**Calculated degree of spin polarisation near the Fermi level and density of states near the Fermi level for crystals of space group R-3m**

Table of degree of spin polarisation near the Fermi level and density of states near the Fermi level, calculated with LDA (VWN) in FLEUR, covering 14 crystals of space group R-3m. Before these runs the structures were relaxed with a different method, PBEsol. Mean atomic masses were taken from the formulae and are not outputs of the runs.

| crystal | degree of spin polarisation (%) | DOS within 0.2 eV of the Fermi level (states/eV per atom) | mean atomic mass (u) |
|---|---|---|---|
| VAgTe2 | 84.7 | 0.9 | 103.5 |
| NiPd | 73.2 | 1.7 | 82.6 |
| Co3Pd | 69.6 | 1.1 | 70.8 |
| FeCoNi2 | 58.1 | 1.1 | 58.0 |
| Co3Pb2 | 56.9 | 1.5 | 118.2 |
| CoNi6Pt | 56.1 | 1.7 | 75.8 |
| FePt | 46.1 | 0.8 | 125.5 |
| MnCoNi6 | 26.4 | 1.4 | 58.3 |
| FeCo | 15.9 | 1.8 | 57.4 |
| Fe3Pb2 | 7.8 | 0.6 | 116.4 |
| CoRu | 7.1 | 1.4 | 80.0 |
| CoRh | 7.0 | 1.6 | 80.9 |
| CoIr | 3.1 | 1.4 | 125.6 |
| AlCo | 2.7 | 1.0 | 43.0 |

Of all entries, VAgTe2 shows the highest degree of spin polarisation near the Fermi level (84.7 %) and AlCo the lowest (2.7 %). In this table the degree of spin polarisation near the Fermi level and the mean atomic mass show no clear relation. The degree of spin polarisation near the Fermi level hardly differs between Co3Pb2 (56.9 %) and CoNi6Pt (56.1 %), yet the mean atomic mass does: 118.2 u against 75.8 u.